UPET was used to compute the substitution energy, change in volume per atom and distance to the site's neighbours of 10 tantalum-doped crystals with PET-MAD-S 1.6. The table collects the results.

```
crystal    crystal structure                                                                defect  substitution energy (eV)  change in volume (%)  mean distance to neighbours (Å)
Hf4Co7Ge6              Im-3m                                            Ta-doped, cell of 34 atoms                     1.270                 −0.70                           2.7441
TiAg                  P4/nmm                                            Ta-doped, cell of 32 atoms                     0.416                  0.15                           2.8897
Au                       bcc                                            Ta-doped, cell of 32 atoms                     0.199                 −0.34                           2.8099
NbMoN2                  P3m1                                            Ta-doped, cell of 32 atoms                     0.106                  0.06                           2.2596
NbSiC2                P6_3mc                                            Ta-doped, cell of 32 atoms                    −0.141                 −0.01                           2.0570
WMo2               CdI2 type                                            Ta-doped, cell of 27 atoms                    −0.399                  0.33                           2.7683
ScVO4               I4_1/amd                                            Ta-doped, cell of 36 atoms                    −0.701                  1.87                           1.8326
WMoO6                   Cmcm                                            Ta-doped, cell of 32 atoms                    −0.835                  0.57                           1.9285
CaMo2PbO8                I-4                                            Ta-doped, cell of 24 atoms                    −0.869                 −3.29                           1.8723
NbW2CN2                P-6m2  Ta-doped, −2.4% biaxial strain in the (0001) plane, cell of 24 atoms                    −1.644                  0.10                           2.1961
```

There is a clear trend. A larger distance to the site's neighbours tends to come with a higher substitution energy. A few crystals may break it. The tendency does not hold for Ta-doped NbW2CN2 and Ta-doped ScVO4. With 2.1961 Å against 1.8326 Å, Ta-doped NbW2CN2 has the larger distance to the site's neighbours, but with −1.644 eV against −0.701 eV, its substitution energy is lower.